This table reports the substitution energy and density of states near the Fermi level of 13 point defects in crystals that contain aluminium, calculated with PBE using Quantum ESPRESSO.

```
crystal     crystal structure                      defect  substitution energy (eV)  DOS within 0.4 eV of the Fermi level (states/eV per atom)
Al4Cu                  I4/mmm  Ni-doped, cell of 25 atoms                     -0.90                                                      0.328
AlCu6Ir                P4/mmm  Au-doped, cell of 32 atoms                     -0.29                                                      0.367
Ba5Al5Pb                P-6m2  La-doped, cell of 33 atoms                     -0.23                                                      0.458
NbAlWC                  P-6m2   B-doped, cell of 32 atoms                     -0.22                                                      0.433
Zr2AlN               P6_3/mmc  In-doped, cell of 32 atoms                      0.15                                                      0.383
TiCrAlC                P6_3mc   V-doped, cell of 32 atoms                      0.39                                                      0.583
AlMo6Si                  Pm-3  Ge-doped, cell of 32 atoms                      0.62                                                      0.485
SrAl2Si2                P-3m1  Cd-doped, cell of 30 atoms                      0.65                                                      0.176
AlGa3As2N2               P3m1  Mg-doped, cell of 32 atoms                      0.74                                                      0.163
NbAl6Mo                P4/mmm  Ge-doped, cell of 32 atoms                      0.91                                                      0.385
LaAl2Ge2                P-3m1  In-doped, cell of 30 atoms                      0.99                                                      0.365
Be5Al4Fe2                C2/m  Li-doped, cell of 33 atoms                      0.99                                                      0.392
AlNi                CsCl type  In-doped, cell of 32 atoms                      1.62                                                      0.443
```

With 0.583 states/eV per atom, V-doped TiCrAlC shows the highest density of states near the Fermi level in the table, while the lowest density of states near the Fermi level, 0.163 states/eV per atom, belongs to Mg-doped AlGa3As2N2. Comparing the density of states near the Fermi level with the substitution energy across the table reveals no systematic trend. For Au-doped AlCu6Ir and In-doped LaAl2Ge2, the density of states near the Fermi level is nearly identical (0.367 states/eV per atom and 0.365 states/eV per atom), whereas the substitution energy differs markedly (-0.29 eV and 0.99 eV). In these calculations the defects carry no charge, and the energies are referenced to the pure elements, with which atoms are exchanged.